# Density and mean nearest-neighbour distance of crystals that contain gallium

For 13 crystals that contain gallium, the density and mean nearest-neighbour distance were calculated with PET-OMat-S in UPET, and the results are collected below. The mean atomic mass needs no calculation of the crystal, since it follows from the formula alone.

| crystal | structure | mean atomic mass (u) | density (g/cm³) | mean nearest-neighbour distance (Å) |
|---|---|---|---|---|
| GaPt6Pb | P4/mmm | 180.93 | 18.24 | 2.783 |
| Ta3ZnGa | Cmmm | 135.59 | 13.48 | 2.568 |
| AlGaFe4Co6 | I4/mmm | 56.14 | 8.01 | 2.456 |
| LaYGa2O6 | P4/mmm | 46.33 | 6.60 | 2.089 |
| GaIn2BN4 | Cm | 45.78 | 6.15 | 1.809 |
| GaIn3As2N2 | Pm | 74.01 | 5.93 | 2.265 |
| AlGaInTe3 | C2/m | 99.05 | 5.91 | 2.922 |
| Ga2SbAs | C2/m | 84.03 | 5.11 | 2.549 |
| Al3Ga3SbN5 | P3m1 | 40.16 | 4.88 | 2.000 |
| Sc3AlGaN5 | Imm2 | 30.16 | 4.72 | 2.147 |
| GaSiCN | P3m1 | 30.96 | 4.67 | 1.867 |
| Al2Ga2As3P | Pm | 56.14 | 4.07 | 2.436 |
| Li2AlGaGe2 | P-4m2 | 42.64 | 3.88 | 2.608 |

Among these crystals, GaIn2BN4 has the smallest mean nearest-neighbour distance, 1.809 Å, and AlGaInTe3 the largest, 2.922 Å. Crystals with a higher mean atomic mass tend to have a larger mean nearest-neighbour distance as well. GaIn3As2N2 and Li2AlGaGe2 provide a counterexample. The mean atomic mass of GaIn3As2N2 is higher (74.01 u against 42.64 u), but the mean nearest-neighbour distance of GaIn3As2N2 is smaller (2.265 Å against 2.608 Å).